**Films that contain nitrogen: calculated density of states near the Fermi level, work function and surface energy**

In a series of VASP calculations with r2SCAN, the density of states near the Fermi level, work function and surface energy were determined for 11 films that contain nitrogen, and the table summarizes the outcome.

\begin{tabular}{lrrrrr}
\hline
crystal & crystal structure & film & DOS within 0.2 eV of the Fermi level (states/eV per atom) & work function (eV) & surface energy (J/m²) \\
\hline
Ti6NO2(11-20) & P-31m & 5.1 Å & 1.23 & 3.455 & 2.713 \\
Zr2NbCN2(010) & Imm2 & 9.1 Å & 0.34 & 2.593 & 1.548 \\
HfN(001) & rock salt & 9.0 Å & 0.44 & 2.151 & 1.741 \\
YZrN2(11-20) & R-3m & 13.2 Å & 0.35 & 2.271 & 2.596 \\
Nb4CN(010) & P2\_1/m & 9.3 Å & 0.69 & 3.439 & 2.981 \\
HfTiN2(100) & C2/m & 13.9 Å & 0.43 & 3.497 & 2.843 \\
Ta2CN(11-20) & P3m1 & 9.7 Å & 0.41 & 3.856 & 1.609 \\
TaWN2(100) & Imm2 & 7.2 Å & 0.45 & 4.658 & 2.517 \\
Zr3HfN4(100) & Imm2 & 4.7 Å & 0.62 & 3.726 & 2.608 \\
TaMoN(110) & P4/nmm & 10.8 Å & 0.35 & 3.764 & 2.487 \\
ZrHf2CN(11-20) & R3m & 8.1 Å & 0.72 & 3.430 & 2.712 \\
\hline
\end{tabular}

The calculated work function reaches its largest value for TaWN2(100), namely 4.658 eV, and its smallest for HfN(001), namely 2.151 eV. The values of density of states near the Fermi level give no useful indication of the work function within this set of crystals. The mean work function amounts to 4.093 eV among the 3 crystals that contain tantalum and to 3.070 eV among the remaining ones.